Calculated elastic constant C12, Debye temperature and density for crystals of three elements

Using UPET with PET-OMat-S, we computed the elastic constant C12, Debye temperature and density of 10 crystals of three elements. The table gives the values.

| crystal | C12 (GPa) | elastic Debye temperature (K) | density (g/cm³) |
|---|---|---|---|
| Ge5Te3Se2 (R-3m) | 22 | 252.96 | 5.9 |
| MgMnF6 (Fm-3m) | 24 | 515.12 | 2.8 |
| LiCu2H6 (P321) | 36 | 528.22 | 3.6 |
| GaCuS2 (I-42d) | 61 | 356.63 | 4.3 |
| ZnCdF4 (I4_1/a) | 66 | 233.91 | 5.3 |
| Co3Ni2Si10 (I4/mmm) | 102 | 471.06 | 4.9 |
| Al5FeCu4 (P4/mmm) | 113 | 392.45 | 5.7 |
| HfCoO3 (R-3) | 152 | 397.47 | 8.1 |
| NbWMo2 (Heusler) | 157 | 385.64 | 11.9 |
| Ni3PtMo4 (P4/mmm) | 208 | 403.34 | 11.4 |

On the whole, the density tended to be higher where the elastic constant C12 was higher. Comparing GaCuS2 with Ge5Te3Se2 gave an exception. GaCuS2 had a higher elastic constant C12, 61 GPa against 22 GPa, and still a density that was lower, 4.3 g/cm³ against 5.9 g/cm³. The highest density in the table was found for NbWMo2, at 11.9 g/cm³. The lowest density was that of MgMnF6, at 2.8 g/cm³.